We calculated the volume per atom and density of 8 crystals that contain silicon with LDA, using SIESTA, and collected the results in this table. The mean atomic mass is taken from the formula rather than from the calculations.

| crystal | structure | volume per atom (Å³) | mean atomic mass (u) | density (g/cm³) |
|---|---|---|---|---|
| Si3Ge | Cc | 18.5 | 39.22 | 3.513 |
| Si9C | I-4m2 | 17.7 | 26.48 | 2.488 |
| Zr2TiWSi4 | Pmm2 | 15.9 | 65.81 | 6.863 |
| ScSi3 | Cu3Au type | 14.8 | 32.30 | 3.625 |
| Ta2MoSi6 | I4/mmm | 13.8 | 69.60 | 8.378 |
| Si3Ge2C3 | Fmm2 | 13.1 | 33.19 | 4.217 |
| OsSi | CsCl type | 12.5 | 109.16 | 14.455 |
| Co2NiPdSi3Ge | Pm | 12.3 | 54.98 | 7.393 |

There is a general tendency here: the volume per atom is mostly smaller where the density is higher. Not every pair fits. The density of Si3Ge is higher than that of Si9C (3.513 g/cm³ against 2.488 g/cm³), and still the volume per atom of Si3Ge is larger (18.5 Å³ against 17.7 Å³). The density of Si3Ge is higher than that of Si9C, even though Si3Ge has the larger volume per atom. The reason is that its atoms are heavier on average, 39.22 u against 26.48 u. Since density is the mean atomic mass divided by the volume per atom, the heavier atoms more than make up for the extra room. At 18.5 Å³, the volume per atom of Si3Ge is the largest volume per atom here. The smallest volume per atom is that of Co2NiPdSi3Ge, at 12.3 Å³.